This table collects 7 crystals that contain nitrogen together with their minimum direct gaps. The values come from calculations with evGW0@PBEsol, run in VASP 6.6.1. A different method, r2SCAN, was used earlier to relax the crystal structures. The mean atomic mass is worked out from the formula, not from the calculations.

```
crystal            minimum direct gap (eV)  mean atomic mass (u)
YSc2InN4 (Cm)                         2.44                    44
GaAl3N4 (P3m1)                        5.10                    26
AlGaIn2N4 (R3m)                       1.30                    48
ZnGa2SiN4 (I-42m)                     4.21                    36
Sc2AlInN4 (Cm)                        2.85                    36
HfZnGa2N4 (I-42m)                     3.90                    55
ScAl3N4 (P3m1)                        4.70                    23
```

The minimum direct gap and the mean atomic mass tend to move in opposite directions: where the minimum direct gap is larger, the mean atomic mass is mostly lower. HfZnGa2N4 and YSc2InN4 go against this. With 3.90 eV, HfZnGa2N4 has the larger minimum direct gap (for YSc2InN4 it is 2.44 eV), but the mean atomic mass of HfZnGa2N4, 55 u, is higher than that of YSc2InN4, 44 u.